Using GPAW with PBEsol, we calculated the density, band gap and volume per atom of 11 crystals that contain oxygen, and the results are collected in the table.

```
crystal     structure  density (g/cm³)  band gap (eV)  volume per atom (Å³)
SnO2         P4_2/nmc            7.362           0.92                11.331
Sr2HfTiO6      P4/mcc            6.492           2.69                12.728
GeSnO2           R-3m            6.484           0.00                14.299
HfTiSiSnO8       Pmmm            6.365           1.41                10.895
Zn3O4           Fd-3m            5.848           0.00                10.553
Sr2ZnMoO6       Fm-3m            5.826           1.98                12.330
Na2TaNbO6        Pmm2            5.603           2.15                12.323
NaLaTi2O6       I-42m            5.140           2.11                11.424
Rb2Sn2O3         R-3m            4.742           0.94                22.832
PO2          fluorite            3.981           0.00                 8.757
RbYSO            Pmm2            3.347           1.39                27.591
```

Values of density range from 3.347 g/cm³ for RbYSO up to 7.362 g/cm³ for SnO2. Between density and volume per atom, the table shows no evident link.

In g/cm³, density equals 1.6605 times the mean atomic mass in u divided by the volume per atom in Å³. Of the entries, 4 contain tin. Their mean density is 6.238 g/cm³, against 5.177 g/cm³ for the remainder.